### Calculated formation energy, maximum atomic spin moment, maximum zone-centre phonon frequency without LO shift and degree of spin polarisation near the Fermi level for crystals that contain cobalt

Using SIESTA 5.4.2 with LDA, formation energy, maximum atomic spin moment, maximum zone-centre phonon frequency without LO shift and degree of spin polarisation near the Fermi level were calculated for 8 crystals that contain cobalt. The table gives the results.

| crystal | structure | formation energy (eV/atom) | max. spin moment of an atom (μB) | max. phonon at Γ, no LO shift (cm⁻¹) | degree of spin polarisation (%) |
|---|---|---|---|---|---|
| Co2RhRu | P3m1 | 0.10 | 1.5 | 317.4 | 1 |
| Co2Ir | CdI2 type | 0.10 | 1.4 | 311.6 | 10 |
| Al2CoPt | Heusler | -0.83 | 0.6 | 348.5 | 28 |
| FeCo2Ni | P2/m | 0.00 | 2.4 | 314.6 | 28 |
| Co2NiSn | P4/mmm | 0.06 | 0.9 | 293.0 | 63 |
| CoCu2 | fluorite | 0.88 | 1.2 | 275.1 | 75 |
| CoAg | WC type | 0.52 | 1.6 | 247.3 | 77 |
| CdCoO2 | P-4m2 | -0.94 | 2.5 | 501.0 | 81 |

The maximum zone-centre phonon frequency without LO shift ranges from 247.3 cm⁻¹ for CoAg to 501.0 cm⁻¹ for CdCoO2. Sorting by maximum zone-centre phonon frequency without LO shift puts the crystals roughly, but not strictly, in order of falling formation energy. Compare Co2RhRu with Co2NiSn. The maximum zone-centre phonon frequency without LO shift of Co2RhRu is 317.4 cm⁻¹, that of Co2NiSn 293.0 cm⁻¹, and yet the formation energy of Co2RhRu (0.10 eV/atom) is higher than that of Co2NiSn (0.06 eV/atom).